Calculations with PBEsol in VASP supply the maximum gap near the Fermi level and maximum atomic spin moment of the 8 point defects in crystals that contain cadmium shown below.

```
crystal,crystal structure,defect,max. gap near the Fermi level (eV),max. spin moment of an atom (μB)
MgCdF4,Cmmm,"Mg vacancy, +1.5% biaxial strain in the (010) plane, cell of 23 atoms",4.300,0.21
CdMoSiO6,P312,"O vacancy, cell of 26 atoms",1.952,0.72
CdCl2,–,"25% Sb, sheet",1.866,0.36
ZnCdSn2O6,R3,"Cd vacancy, cell of 39 atoms",1.346,0.15
Mg2Zn2CdO5,Cm,"Zn vacancy (site 1 of 2), cell of 29 atoms",1.328,0.28
Mg2CdSe2S,Cmc2_1,25% As,1.091,0.29
Ga2CdGeN4,I-4,"Ga vacancy (site 1 of 2), cell of 31 atoms",0.440,0.19
MnCdS2,R3m,"Cd vacancy, cell of 27 atoms",0.262,4.19
```

For the crystals listed, knowledge of the maximum gap near the Fermi level gives little indication of the maximum atomic spin moment. The largest maximum gap near the Fermi level in the table belongs to the Mg vacancy in MgCdF4 (4.300 eV). The smallest is that of the Cd vacancy in MnCdS2 (0.262 eV).